### Point defects in crystals that contain indium: maximum atomic spin moment and gap between filled and empty levels

We report the maximum atomic spin moment and gap between filled and empty levels of 7 point defects in crystals that contain indium. The values were obtained from r2SCAN calculations in VASP.

| crystal | crystal structure | defect | max. spin moment of an atom (μB) | gap between filled and empty levels (eV) |
|---|---|---|---|---|
| Al5In2As4P3 | R3m | Si-doped, cell of 42 atoms | 0.110 | 0.000 |
| In2Si2O7 | Fd-3m | Cd-doped, cell of 44 atoms | 0.100 | 0.000 |
| ScInN2 | P2/m | C-doped, cell of 24 atoms | 0.256 | 0.000 |
| Ga3InCu4O8 | P2/m | 12.5% Pd | 0.474 | 0.274 |
| In2O3 | R-3c | As-doped, cell of 40 atoms | 0.336 | 0.517 |
| InAlN2 | R3m | In vacancy, cell of 27 atoms | 0.542 | 0.842 |
| ScAlIn2O6 | P-6m2 | N-doped, cell of 30 atoms | 0.591 | 2.333 |

For the 3 crystals that contain aluminium, the mean gap between filled and empty levels is 1.058 eV. The remaining crystals average 0.198 eV. In most cases, the crystals with the larger gap between filled and empty levels also have the larger maximum atomic spin moment. The tendency does not hold for As-doped In2O3 and Ga3InCu4O8 with 12.5% Pd. Although As-doped In2O3 has a larger gap between filled and empty levels, 0.517 eV compared with 0.274 eV, its maximum atomic spin moment of 0.336 μB is smaller than the 0.474 μB of Ga3InCu4O8 with 12.5% Pd.